We calculated the Young's modulus and elastic constant C11 of 8 crystals that contain cadmium with SevenNet-0 in SevenNet, and the results are listed below. The mean atomic mass is included for reference and follows from the formula alone.

\begin{tabular}{lrrr}
\hline
crystal & Young's modulus (GPa) & mean atomic mass (u) & C11 (GPa) \\
\hline
Zn2In2CdO6 (R3m) & 95.82 & 51.71 & 186 \\
MgZnCd2O4 (P3m1) & 68.86 & 47.31 & 134 \\
Cd2SeS (R3m) & 38.54 & 83.96 & 70 \\
CdSe (wurtzite) & 33.88 & 95.69 & 62 \\
Cd6TeSe5 (P3m1) & 31.45 & 99.74 & 57 \\
Cd2TeS (P3m1) & 28.25 & 96.12 & 52 \\
Na2CdFeAs2 (P-4m2) & 26.96 & 60.68 & 41 \\
Cd3PbTe4 (R3m) & 21.05 & 131.85 & 43 \\
\hline
\end{tabular}

The Young's modulus ranges from 21.05 GPa for Cd3PbTe4 up to 95.82 GPa for Zn2In2CdO6. A higher Young's modulus mostly goes with a higher elastic constant C11 here, although the trend is not strict. Not every crystal fits, though. Na2CdFeAs2 has a higher Young's modulus than Cd3PbTe4 (26.96 GPa against 21.05 GPa), yet a lower elastic constant C11 (41 GPa against 43 GPa).